# Calculated Debye temperature, shear modulus and volume per atom of crystals of space group P-4m2 that contain chlorine

The table below lists the calculated Debye temperature, shear modulus and volume per atom of 6 crystals of space group P-4m2 that contain chlorine. All values were obtained with PBEsol in VASP.

| crystal | elastic Debye temperature (K) | shear modulus (GPa) | volume per atom (Å³) |
|---|---|---|---|
| Cu2ICl | 189 | 13.4 | 22.28 |
| Cu2BrCl | 190 | 11.8 | 20.14 |
| Pt2NCl | 211 | 28.9 | 15.02 |
| Pd2NCl | 251 | 24.5 | 14.88 |
| Ni2NCl | 319 | 26.9 | 12.43 |
| Co2NCl | 341 | 31.1 | 12.17 |

The values of the Debye temperature span from 189 K, found for Cu2ICl, to 341 K, found for Co2NCl. Without a single exception, the order of the crystals by Debye temperature is the opposite of their order by volume per atom.